# Computed volume per atom and formation energy of crystals of space group Pm-3m that contain oxygen

For 12 crystals of space group Pm-3m that contain oxygen, the table reports the volume per atom and formation energy. These are calculated values: MACE 0.3.16 was used with MACE-MPA-0 throughout. Unlike the other columns, the mean atomic mass was not calculated but taken from the formula of each crystal.

<table>
<tr><th>crystal</th><th>volume per atom (Å³)</th><th>mean atomic mass (u)</th><th>formation energy (eV/atom)</th></tr>
<tr><td>ZrHf3O8</td><td>11.022</td><td>63</td><td>-3.6066</td></tr>
<tr><td>Zr3TiO8</td><td>10.968</td><td>37</td><td>-3.2897</td></tr>
<tr><td>Hf3SnO8</td><td>10.989</td><td>65</td><td>-3.1252</td></tr>
<tr><td>Ca3MgO4</td><td>13.182</td><td>26</td><td>-2.9355</td></tr>
<tr><td>CaMg3O4</td><td>10.964</td><td>22</td><td>-2.7658</td></tr>
<tr><td>CaZr8Pb7O24</td><td>14.833</td><td>65</td><td>-2.6249</td></tr>
<tr><td>Ca3PbO</td><td>23.620</td><td>69</td><td>-1.6153</td></tr>
<tr><td>Sc3InO</td><td>17.956</td><td>53</td><td>-1.5350</td></tr>
<tr><td>Sr3PbO</td><td>27.957</td><td>97</td><td>-1.5191</td></tr>
<tr><td>Ba3SnO</td><td>33.157</td><td>109</td><td>-1.4485</td></tr>
<tr><td>Ba3PbO</td><td>33.890</td><td>127</td><td>-1.4040</td></tr>
<tr><td>Li8Te3O</td><td>19.079</td><td>38</td><td>-1.1028</td></tr>
</table>

The largest volume per atom in the table belongs to Ba3PbO, at 33.890 Å³. The smallest belongs to CaMg3O4, at 10.964 Å³. The volume per atom and the formation energy tend to go together in this table: a larger volume per atom usually comes with a higher formation energy. Compare ZrHf3O8 with CaMg3O4. Although ZrHf3O8 has the larger volume per atom (11.022 Å³, against 10.964 Å³ for CaMg3O4), its formation energy of -3.6066 eV/atom is lower than the -2.7658 eV/atom of CaMg3O4. Another case is Sr3PbO, whose volume per atom of 27.957 Å³ is larger than the 19.079 Å³ of Li8Te3O, while its formation energy, -1.5191 eV/atom, is lower than the -1.1028 eV/atom of Li8Te3O. Consider Ca3PbO 23.620 Å³, Sr3PbO 27.957 Å³, Ba3PbO 33.890 Å³. Here a single element moves down its group, and the volume per atom goes up with every step. The 4 crystals that contain lead have a mean volume per atom of 25.075 Å³, and the others one of 15.915 Å³.